**Change in volume per atom and distance to the site's neighbours of point defects in crystals that contain aluminium**

I calculated the change in volume per atom and distance to the site's neighbours of 17 point defects in crystals that contain aluminium with SevenNet-0, running SevenNet, and set out the values in the table below.

```
crystal	crystal structure	defect	change in volume (%)	mean distance to neighbours (Å)
AlHO2	Pa-3	P-doped, cell of 32 atoms	12.274	1.4443
AlInCdO4	Imma	Ga-doped, cell of 28 atoms	-1.600	1.9750
LaAlO3	R-3c	Sc-doped, cell of 40 atoms	2.770	2.0551
Al2CS	R3m	P-doped, cell of 28 atoms	0.133	2.3559
AlB2	P6/mmm	Si-doped, cell of 24 atoms	-0.780	2.3834
AlGa2P3	P3m1	Ge-doped, cell of 24 atoms	0.088	2.4165
Al3AsP2	Cm	Ge-doped, cell of 24 atoms	0.109	2.4511
AlP	I-4m2	As-doped, −0.8% biaxial strain in the (001) plane, cell of 54 atoms	0.294	2.4606
AlGaAsP	P3m1	In-doped, cell of 32 atoms	1.431	2.5737
Al4Ni2AgRu	R-3m	6.25% Si	-0.222	2.7169
Al2Se3	R3	Sb-doped, cell of 40 atoms	1.912	2.7218
Al2Cu3Pt5	C2/m	Au-doped, cell of 30 atoms	0.682	2.7621
AlSb	Cmc2_1	12.5% Te, +0.5% biaxial strain in the (11-20) plane	0.442	2.7688
Al9Co7	Pm-3m	In-doped, cell of 32 atoms	1.897	2.7749
Al3Pt2	P-3m1	Cd-doped, −0.8% biaxial strain in the (0001) plane, cell of 45 atoms	1.018	2.9169
KAlTeSe	Fmmm	Pb-doped, cell of 32 atoms	2.802	2.9616
HfAl2	P6_3/mmc	Sc-doped, cell of 36 atoms	0.257	3.1409
```

The distance to the site's neighbours gives little indication of the change in volume per atom here. The two do not appear to be related in any clear way.